We calculated the bulk modulus and mean nearest-neighbour distance for 13 crystals that contain niobium and collected the results in the table below. The method was MACE-MPA-0, and the program was MACE 0.3.16. Calculations like these did not tell us whether all of these crystals can actually be made. Some of them exist only on paper.

```json
[
  {"crystal": "ScNbGe2O6 (Amm2)", "bulk modulus (GPa)": 77, "mean nearest-neighbour distance (Å)": 1.945},
  {"crystal": "Nb6InPb (Pm-3)", "bulk modulus (GPa)": 124, "mean nearest-neighbour distance (Å)": 2.743},
  {"crystal": "Ta3Nb3Ga2 (Pmm2)", "bulk modulus (GPa)": 125, "mean nearest-neighbour distance (Å)": 2.630},
  {"crystal": "Sr2NbAgO6 (Fm-3m)", "bulk modulus (GPa)": 126, "mean nearest-neighbour distance (Å)": 2.194},
  {"crystal": "ZrHfTiNbO8 (Pm)", "bulk modulus (GPa)": 137, "mean nearest-neighbour distance (Å)": 2.010},
  {"crystal": "SrZrNbPbO6 (P2/m)", "bulk modulus (GPa)": 143, "mean nearest-neighbour distance (Å)": 2.191},
  {"crystal": "NbGeC2 (P3m1)", "bulk modulus (GPa)": 177, "mean nearest-neighbour distance (Å)": 2.018},
  {"crystal": "NbCo6Si3Ge3 (P6mm)", "bulk modulus (GPa)": 188, "mean nearest-neighbour distance (Å)": 2.371},
  {"crystal": "Ta5NbAs2P4 (Cm)", "bulk modulus (GPa)": 207, "mean nearest-neighbour distance (Å)": 2.527},
  {"crystal": "TaNbSi (Ima2)", "bulk modulus (GPa)": 244, "mean nearest-neighbour distance (Å)": 2.614},
  {"crystal": "Ti3Nb2C2N3 (Imm2)", "bulk modulus (GPa)": 280, "mean nearest-neighbour distance (Å)": 2.140},
  {"crystal": "Ta4NbVC2N4 (P3m1)", "bulk modulus (GPa)": 320, "mean nearest-neighbour distance (Å)": 2.196},
  {"crystal": "TaNb7C8 (Fmm2)", "bulk modulus (GPa)": 330, "mean nearest-neighbour distance (Å)": 2.277}
]
```

In this set of crystals, the bulk modulus told us little about the mean nearest-neighbour distance. We saw no clear pattern between them. With a bulk modulus of 124 GPa, Nb6InPb was almost level with Sr2NbAgO6 at 126 GPa. The mean nearest-neighbour distance, however, was 2.743 Å for Nb6InPb and 2.194 Å for Sr2NbAgO6.